Fermi velocity, mean nearest-neighbour distance and density of crystals that contain ruthenium

The entries in the table are the Fermi velocity, mean nearest-neighbour distance and density of 15 crystals that contain ruthenium, computed with SCAN in VASP 6.6.1.

```
crystal  structure  mean Fermi velocity (×10⁵ m/s)  mean nearest-neighbour distance (Å)  density (g/cm³)
IrRu        P4/mmm                            7.66                                2.664           18.103
NbRuN2      P4/mmm                            6.24                                2.152            8.822
PtRu        P4/nmm                            5.95                                2.639           17.491
RhRu          R-3m                            5.83                                2.628           12.715
IrRu         P-3m1                            5.63                                2.622           18.053
Ru2WMo      P4/mmm                            5.60                                2.711           13.970
AlGaRu2    Heusler                            5.40                                2.574            9.448
RuW         P4/nmm                            4.40                                2.667           16.431
RuSi     rock salt                            3.78                                2.410            7.657
NiPtRu2       P3m1                            3.43                                2.550           14.449
NiRu2Mo      P-6m2                            3.31                                2.572           11.235
TaRu     CsCl type                            3.21                                2.721           15.102
TiTaRu2     P4/mmm                            3.20                                2.663           12.123
TaRuN2       P-6m2                            2.65                                2.170           12.289
NiCuRu        Imm2                            2.22                                2.495           10.579
```

The mean nearest-neighbour distance ranges from 2.152 Å for NbRuN2 to 2.721 Å for TaRu. If the crystals are compared in pairs, the one with the higher density mostly has the larger mean nearest-neighbour distance too.

An exception is found in IrRu (P-3m1) and Ru2WMo, where the crystal with the higher density, IrRu (P-3m1) (18.053 g/cm³ against 13.970 g/cm³), has the smaller mean nearest-neighbour distance, 2.622 Å against 2.711 Å. One more exception involves NiPtRu2 and TiTaRu2. If we compare the two, the density of NiPtRu2 is higher, 14.449 g/cm³ against 12.123 g/cm³. Its mean nearest-neighbour distance, however, is smaller: 2.550 Å for NiPtRu2 and 2.663 Å for TiTaRu2.